# Data on point defects in crystals that contain gallium: maximum shift of a host atom and defect formation energy

The table below lists the maximum shift of a host atom and defect formation energy of 15 point defects in crystals that contain gallium, all calculated with PBE in Quantum ESPRESSO.

```
crystal       crystal structure                                                                defect  max. shift of a host atom (Å)  defect formation energy (eV)
Ga3PO7                      R3m                                          Ga vacancy, cell of 32 atoms                          0.246                         9.516
ScAlGa2O6                    Cm                            Ga vacancy (site 2 of 2), cell of 29 atoms                          0.321                         8.474
TiTaGaO6                 P4_2nm                                   Ga-on-Ti antisite, cell of 36 atoms                          0.056                         5.522
GaIn3O6                      R3                                     In interstitial, cell of 41 atoms                          0.685                         5.010
Ga2AsP                      R3m                   Ga vacancy (next to 1 As and 3 P), cell of 27 atoms                          0.271                         3.970
Ga5InN6                    P3m1                             N vacancy (site 1 of 6), cell of 35 atoms                          0.093                         3.382
Ga3InN4                      Pm                             N vacancy (site 3 of 4), cell of 31 atoms                          0.369                         2.617
GaAlP2                    P-4m2                                      H interstitial, cell of 33 atoms                          0.459                         1.885
Ga3SbAsP                   P3m1             P-on-Ga antisite (next to 1 P and 3 Sb), cell of 24 atoms                          0.050                         1.528
Ga2SbAs                     R3m                                      H interstitial, cell of 29 atoms                          0.488                         1.210
Ga4In2Sb3As3               P3m1                                     Ga interstitial, cell of 37 atoms                          2.658                         1.197
GaInN2                    P-4m2                                      H interstitial, cell of 33 atoms                          0.189                         1.089
AlGa2In3N6                 P3m1                             N vacancy (site 2 of 6), cell of 35 atoms                          0.159                         1.055
GaCuO2                 P6_3/mmc  Cu vacancy, −1% biaxial strain in the (0001) plane, cell of 31 atoms                          0.051                         0.954
GaInAsN                     R3m                                   Ga-on-In antisite, cell of 28 atoms                          0.169                         0.024
```

The maximum shift of a host atom ranges from 0.050 Å for the P-on-Ga antisite in Ga3SbAsP up to 2.658 Å for the Ga interstitial in Ga4In2Sb3As3. Across these entries, the maximum shift of a host atom does not follow the defect formation energy in any recognizable way. The H interstitial in Ga2SbAs and the Ga interstitial in Ga4In2Sb3As3 nearly match in defect formation energy, at 1.210 eV and 1.197 eV, but not in maximum shift of a host atom, where they give 0.488 Å and 2.658 Å. For the 3 crystals that contain antimony, the mean maximum shift of a host atom comes to 1.065 Å, and for the others to 0.256 Å.

Each defect is taken as neutral, and its energy is referred to the pure elements as the source and sink of atoms.